For 6 palladium-doped crystals, change in volume per atom, distance to the site's neighbours and gap between filled and empty levels were calculated with r2SCAN+D3(BJ)-ATM in the unnamed code. The table sums up what came out.

```
crystal     crystal structure                      defect  change in volume (%)  mean distance to neighbours (Å)  gap between filled and empty levels (eV)
ZnS               zinc blende  Pd-doped, cell of 32 atoms                 0.445                             2.39                                       0.0
InCuSe2                 I-42d  Pd-doped, cell of 32 atoms                -1.819                             2.48                                       0.0
MgCu2GeTe4              I-42m  Pd-doped, cell of 32 atoms                 0.525                             2.62                                       0.0
SrTiO3                 I4/mcm  Pd-doped, cell of 40 atoms                 0.070                             1.98                                       1.5
K2PtCl4                P4/mmm  Pd-doped, cell of 28 atoms                 0.075                             2.32                                       1.7
TiO2                 I4_1/amd  Pd-doped, cell of 30 atoms                 0.512                             1.98                                       2.0
```

The largest change in volume per atom in the table belongs to Pd-doped MgCu2GeTe4, at 0.525 %, and the smallest to Pd-doped InCuSe2, at -1.819 %. Knowing the change in volume per atom of a crystal here tells you little about its distance to the site's neighbours.